The table below lists the formation energy, density and volume per atom of 16 crystals of space group Pnma that contain germanium, calculated with PBE in GPAW 26.7.0.

\begin{tabular}{lrrr}
\hline
crystal & formation energy (eV/atom) & density (g/cm³) & volume per atom (Å³) \\
\hline
Ba2Ge & -0.49 & 4.82 & 39.9 \\
Sr2Ge & -0.53 & 4.00 & 34.3 \\
SrCaGe & -0.60 & 3.56 & 31.1 \\
GeTe & -0.08 & 6.02 & 27.6 \\
GeAs2S4 & -0.16 & 3.60 & 23.1 \\
SiGe & 0.03 & 3.79 & 22.0 \\
ZrGe & -0.82 & 7.18 & 18.9 \\
NbGe2 & -0.26 & 7.64 & 17.3 \\
TaGe2 & -0.16 & 10.50 & 17.2 \\
PtGe & -0.47 & 13.19 & 16.8 \\
PdGe & -0.46 & 8.98 & 16.6 \\
MoGe2 & -0.18 & 8.35 & 16.0 \\
VGe2 & -0.12 & 6.98 & 15.6 \\
RhGe & -0.54 & 9.38 & 15.5 \\
NiGe & -0.31 & 7.96 & 13.7 \\
Ni2Ge & -0.30 & 8.78 & 12.0 \\
\hline
\end{tabular}

- The density ranges from 3.56 g/cm³ for SrCaGe up to 13.19 g/cm³ for PtGe.
- The table suggests that the volume per atom generally runs against the density: crystals whose density is higher mostly have a volume per atom that is smaller.
- TaGe2 is one case that doesn't fit. Its density of 10.50 g/cm³ is higher than the 7.96 g/cm³ of NiGe. Its volume per atom of 17.2 Å³ is larger than the 13.7 Å³ of NiGe.
- The atoms of TaGe2 are heavier on average than those of NiGe, at 109 u against 66 u. Because density equals mean atomic mass divided by volume per atom, this is why TaGe2 is denser even though each of its atoms occupies more room.
- Consider VGe2 6.98 g/cm³, NbGe2 7.64 g/cm³, TaGe2 10.50 g/cm³. Here one element moves down its group of the periodic table, and the density grows steadily from one member to the next.